**Elastic constant C33, bulk modulus, formation energy and elastic constant C11 in crystals of space group R3m, calculated values**

The elastic constant C33, bulk modulus, formation energy and elastic constant C11 of 10 crystals of space group R3m are given below. Each value is a calculated result. The calculations used MACE-MPA-0 in MACE.

| crystal | C33 (GPa) | bulk modulus (GPa) | formation energy (eV/atom) | C11 (GPa) |
|---|---|---|---|---|
| CaHfO2 | 82.97 | 71.1 | -2.6184 | 149.93 |
| HfTi4Nb2N7 | 393.75 | 270.5 | -1.5521 | 446.35 |
| Zr2Hf2N3 | 347.87 | 215.3 | -1.5171 | 377.98 |
| MgZnSe2 | 92.22 | 50.9 | -0.9800 | 84.88 |
| Zr2AuIrSn2 | 185.29 | 112.6 | -0.6648 | 181.91 |
| TiTaNb2C3 | 315.76 | 236.4 | -0.6231 | 453.60 |
| AlGa4P5 | 152.55 | 82.9 | -0.4706 | 145.89 |
| Al4Ga3As7 | 138.64 | 76.2 | -0.4295 | 131.75 |
| AlIn4Sb2As3 | 87.76 | 48.3 | -0.1923 | 80.87 |
| TiNb2Co7Mo3 | 328.16 | 187.6 | -0.1348 | 291.49 |

Crystals with a higher bulk modulus mostly have a higher elastic constant C11 as well. This is a tendency, not a strict rule. Compare HfTi4Nb2N7 with TiTaNb2C3. The bulk modulus is higher for HfTi4Nb2N7, at 270.5 GPa against 236.4 GPa. The elastic constant C11 of HfTi4Nb2N7, 446.35 GPa, is nevertheless lower than that of TiTaNb2C3, 453.60 GPa.